**Table of density of states near the Fermi level and mean nearest-neighbour distance for crystals that contain carbon**

Below you find the density of states near the Fermi level and mean nearest-neighbour distance for 10 crystals that contain carbon. The numbers are calculated values. We used PBE in VASP. The column for mean atomic mass needs no calculation. The formula gives it directly.

```
crystal            DOS within 0.2 eV of the Fermi level (states/eV per atom)  mean atomic mass (u)  mean nearest-neighbour distance (Å)
Ti5CN4 (R-3m)                                                            0.4                    31                                 2.13
Si5Ge2C3 (I-4m2)                                                         0.2                    32                                 2.06
ZrVC2 (C2/m)                                                             0.5                    42                                 2.18
Cr2GeC (P6_3/mmc)                                                        1.0                    47                                 2.14
VWC2 (Pmm2)                                                              0.7                    65                                 2.16
WCO (C2/m)                                                               0.4                    71                                 1.90
Ta2Nb3C2N3 (Amm2)                                                        0.5                    71                                 2.24
Ta2NbC3 (Immm)                                                           0.3                    82                                 2.23
Ta4NbC5 (I4/mmm)                                                         0.3                    88                                 2.23
GePb4C3 (Amm2)                                                           0.2                   117                                 2.39
```

Crystals with a higher mean atomic mass tend to have a larger mean nearest-neighbour distance as well. The tendency does not always hold. For WCO the mean atomic mass is 71 u, for ZrVC2 it is 42 u. The mean nearest-neighbour distance of WCO is 1.90 Å, which is smaller than the 2.18 Å of ZrVC2. The mean nearest-neighbour distance spans a range from 1.90 Å for WCO to 2.39 Å for GePb4C3.